### A table of lattice parameter a and formation energy for crystals of space group P1 that contain germanium

For this part of the report we calculated the lattice parameter a and formation energy of 8 crystals of space group P1 that contain germanium using PET-MAD-S 1.6 in UPET, and the results are collected in the table. We did not need any calculation for the mean atomic mass, because it comes straight from the formula.

\begin{tabular}{lrrr}
\hline
crystal & a (Å) & formation energy (eV/atom) & mean atomic mass (u) \\
\hline
Si2Ge3SnN8 & 5.878 & -0.37 & 36.1 \\
Si10Ge5Sn & 6.833 & 0.04 & 47.7 \\
Li2ZnGeTe2Se2 & 6.136 & -0.78 & 70.6 \\
ZnCu2GeTe2Se2 & 5.826 & -0.33 & 84.8 \\
Si4Ge4SnPb3 & 7.342 & 0.19 & 95.3 \\
ZnAg2GeTe2Se2 & 6.206 & -0.31 & 95.9 \\
PdPt7Si7Ge & 5.705 & -0.65 & 108.8 \\
ZnAu2GeTe2Se2 & 6.560 & -0.22 & 118.1 \\
\hline
\end{tabular}

Si4Ge4SnPb3 comes out with the highest formation energy in the table, 0.19 eV/atom, while Li2ZnGeTe2Se2 has the lowest, -0.78 eV/atom. In general, the lattice parameter a and the formation energy go up together, although not in every case. One case that goes against this is Li2ZnGeTe2Se2 compared with ZnCu2GeTe2Se2. With a lattice parameter a of 6.136 Å against 5.826 Å, Li2ZnGeTe2Se2 has the larger lattice parameter a, but its formation energy of -0.78 eV/atom is lower than the -0.33 eV/atom of ZnCu2GeTe2Se2. On average, the formation energy is -0.05 eV/atom for the 3 crystals that contain tin and -0.46 eV/atom for the rest. The formation energy rises steadily along ZnCu2GeTe2Se2 -0.33 eV/atom, ZnAg2GeTe2Se2 -0.31 eV/atom, ZnAu2GeTe2Se2 -0.22 eV/atom, where one element moves down its group of the periodic table.